**Results for crystals that contain bismuth: volume per atom and density**

For this part of the work we calculated the volume per atom and density of 9 crystals that contain bismuth, using MACE-MPA-0+D3(BJ) as implemented in MACE, and the results are collected in the table below. The column for mean atomic mass is derived from the formulas alone and required no calculation.

```
crystal      structure  volume per atom (Å³)  mean atomic mass (u)  density (g/cm³)
LiZr2BiS6         Pmm2                25.512                 59.07              3.8
Na2Bi2SO3         Imm2                19.316                 68.00              5.8
Zn3Bi2S2Cl8       C2/m                23.704                 64.12              4.5
CdBiClO2        P2_1/m                19.076                 77.77              6.8
ScBiTeSe2          R3m                27.103                107.90              6.6
In3BiTe5Se          Cm                30.162                127.04              7.0
BaSrMg4Bi4       P-3m1                32.142                115.81              6.0
Bi2SeO5           Aem2                16.143                 72.12              7.4
GeBiTe3            R-3                32.179                132.88              6.9
```

As the volume per atom becomes larger, the mean atomic mass generally becomes higher as well, though a few crystals may depart from this pattern. Against this trend, LiZr2BiS6 combines a larger volume per atom than CdBiClO2 (25.512 Å³ versus 19.076 Å³) with a mean atomic mass that is lower (59.07 u versus 77.77 u).